On the maximum gap near the Fermi level and distance to the site's neighbours of germanium-doped crystals that contain phosphorus

For 10 germanium-doped crystals that contain phosphorus, maximum gap near the Fermi level and distance to the site's neighbours were calculated with r2SCAN in GPAW 26.7.0 and are tabulated below.

<table>
<tr><th>crystal</th><th>crystal structure</th><th>defect</th><th>max. gap near the Fermi level (eV)</th><th>mean distance to neighbours (Å)</th></tr>
<tr><td>Al2AsP</td><td>R3m</td><td>Ge-doped, cell of 28 atoms</td><td>1.4</td><td>2.4437</td></tr>
<tr><td>BP</td><td>zinc blende</td><td>Ge-doped, cell of 32 atoms</td><td>1.4</td><td>2.0585</td></tr>
<tr><td>Al2GaAs2P</td><td>Pm</td><td>Ge-doped, cell of 24 atoms</td><td>1.3</td><td>2.4559</td></tr>
<tr><td>B5As2P3</td><td>Imm2</td><td>Ge-doped, cell of 30 atoms</td><td>1.2</td><td>2.0747</td></tr>
<tr><td>B3AsP2</td><td>Pmm2</td><td>Ge-doped, cell of 24 atoms</td><td>1.0</td><td>2.2722</td></tr>
<tr><td>CdP2</td><td>I4_122</td><td>Ge-doped, cell of 24 atoms</td><td>0.9</td><td>2.3631</td></tr>
<tr><td>AlIn2SbP2</td><td>I-4m2</td><td>Ge-doped, cell of 30 atoms</td><td>0.5</td><td>2.5584</td></tr>
<tr><td>In5AsP4</td><td>R3m</td><td>Ge-doped, cell of 30 atoms</td><td>0.5</td><td>2.5881</td></tr>
<tr><td>Na3P</td><td>P6_3/mmc</td><td>Ge-doped, cell of 24 atoms</td><td>0.4</td><td>3.1313</td></tr>
<tr><td>In4SbP3</td><td>P-43m</td><td>Ge-doped, cell of 32 atoms</td><td>0.4</td><td>2.5696</td></tr>
</table>

Of all entries, Ge-doped Na3P has the largest distance to the site's neighbours, at 3.1313 Å, and Ge-doped BP the smallest, at 2.0585 Å. Where the distance to the site's neighbours is larger, the maximum gap near the Fermi level is usually smaller. One case against the tendency is Ge-doped Al2AsP versus Ge-doped B5As2P3: distance to the site's neighbours 2.4437 Å against 2.0747 Å, but maximum gap near the Fermi level 1.4 eV against 1.2 eV, so the maximum gap near the Fermi level of Ge-doped Al2AsP is larger. Crystals that contain boron (3 in all) average 2.1351 Å in distance to the site's neighbours, against 2.5872 Å for the remaining ones.